# Crystals that contain sodium: band gaps

Calculations with HSE06, carried out in VASP, provide the band gaps of the 8 crystals that contain sodium listed in the table below. Structural relaxation had been carried out beforehand with PBEsol, and the resulting structures were used without further change. It should be kept in mind that the mean atomic mass follows from the formula and is therefore not an outcome of the calculations.

\begin{tabular}{lrrr}
\hline
crystal & structure & band gap (eV) & mean atomic mass (u) \\
\hline
NaF & rock salt & 8.50 & 21 \\
Na2La2Ti3O10 & I4/mmm & 3.63 & 37 \\
NaBiF6 & Fm-3m & 4.97 & 43 \\
Na6I3N & Fm-3m & 1.42 & 53 \\
Na2Te & antifluorite & 2.88 & 58 \\
NaSb & P6\_3/mmc & 0.00 & 72 \\
NaLiGa2Te4 & P-42c & 1.63 & 85 \\
NaCdSb & P4/nmm & 0.87 & 86 \\
\hline
\end{tabular}

Crystals with a higher mean atomic mass tend to have a smaller band gap, although the relation is not strict. NaBiF6 departs from this tendency: its mean atomic mass is higher than that of Na2La2Ti3O10 (43 u against 37 u), yet its band gap is larger (4.97 eV against 3.63 eV). The band gap ranges from 0.00 eV for NaSb to 8.50 eV for NaF.